## Volume per atom, density of states near the Fermi level and maximum atomic spin moment in a set of crystals of space group R-3m

This table gathers calculated volume per atom, density of states near the Fermi level and maximum atomic spin moment for 8 crystals of space group R-3m. The calculations were done in VASP with PBE.

\begin{tabular}{lrrr}
\hline
crystal & volume per atom (Å³) & DOS within 0.2 eV of the Fermi level (states/eV per atom) & max. spin moment of an atom (μB) \\
\hline
MgCu4O5 & 9.611 & 0.65 & 0.395 \\
Ni2Cu3Rh3 & 12.881 & 1.41 & 0.470 \\
TiOF & 10.374 & 0.74 & 0.915 \\
Al2Cu3Ru3 & 13.522 & 0.68 & 1.249 \\
CoAg & 14.566 & 0.99 & 1.825 \\
FeW3 & 15.021 & 0.75 & 2.310 \\
Fe5Pd3Pt2 & 14.254 & 1.20 & 3.107 \\
Mn2Ni4HgGe & 13.129 & 0.68 & 3.531 \\
\hline
\end{tabular}

The volume per atom spans from 9.611 Å³ for MgCu4O5 to 15.021 Å³ for FeW3. The volume per atom and the maximum atomic spin moment mostly rise together here. Not every pair fits. CoAg has a volume per atom of 14.566 Å³ and Mn2Ni4HgGe one of 13.129 Å³, so the volume per atom of CoAg is larger, but the maximum atomic spin moment of CoAg is smaller: 1.825 μB, compared with 3.531 μB for Mn2Ni4HgGe. The volumes from PBE usually come out slightly larger than measured ones, so the corresponding densities are slightly too low.